### Density and maximum atomic spin moment of crystals of space group P-3m1 that contain oxygen

Calculated density and maximum atomic spin moment for 7 crystals of space group P-3m1 that contain oxygen. Method: PBEsol. Code: VASP.

| crystal | density (g/cm³) | max. spin moment of an atom (μB) |
|---|---|---|
| Eu2O3 | 8.3 | 6.05 |
| Dy2O3 | 9.4 | 4.83 |
| Mn2FeO3 | 6.0 | 4.12 |
| Ba2CoCuO6 | 6.2 | 0.73 |
| Na2CoNiO4 | 4.9 | 0.73 |
| Mg2CuO3 | 4.7 | 0.61 |
| YScTi2O6 | 4.5 | 0.46 |

Eu2O3 has the largest maximum atomic spin moment in the table, 6.05 μB. YScTi2O6 has the smallest, 0.46 μB. Where the density is higher, the maximum atomic spin moment is mostly larger as well. Dy2O3 and Eu2O3 go against this. Density: 9.4 g/cm³ for Dy2O3, 8.3 g/cm³ for Eu2O3. Maximum atomic spin moment: 4.83 μB for Dy2O3, 6.05 μB for Eu2O3. So Dy2O3 has the higher density but the smaller maximum atomic spin moment.